## Calculated mean nearest-neighbour distance and effective hole mass for crystals that contain bismuth

This memo reports mean nearest-neighbour distance and effective hole mass for 9 crystals that contain bismuth. All values come from PBEsol calculations in SIESTA. Whether all of these crystals can be made lies outside what these calculations show, and some of them exist only on paper.

```
crystal,structure,mean nearest-neighbour distance (Å),hole mass (mₑ)
AlBiO3,R3m,1.9713,1.40
Al2Ga2BiAs3,Fmm2,2.5035,0.07
LiSn2BiO6,R3,2.1143,1.65
YBi2ClO4,P4/mmm,2.4025,0.90
K2AgBiCl6,Fm-3m,2.8582,0.38
Al4BiSb3,Cm,2.6874,0.15
Li3Bi,Fm-3m,2.8951,0.21
Ca2TaBiO6,I4/m,2.1087,0.49
Sr2TaBiO6,I4/m,2.1403,0.47
```

A larger effective hole mass usually goes with a smaller mean nearest-neighbour distance in this set. The trend fails for K2AgBiCl6 against Al2Ga2BiAs3: K2AgBiCl6 leads in effective hole mass (0.38 mₑ against 0.07 mₑ), but its mean nearest-neighbour distance is larger (2.8582 Å against 2.5035 Å).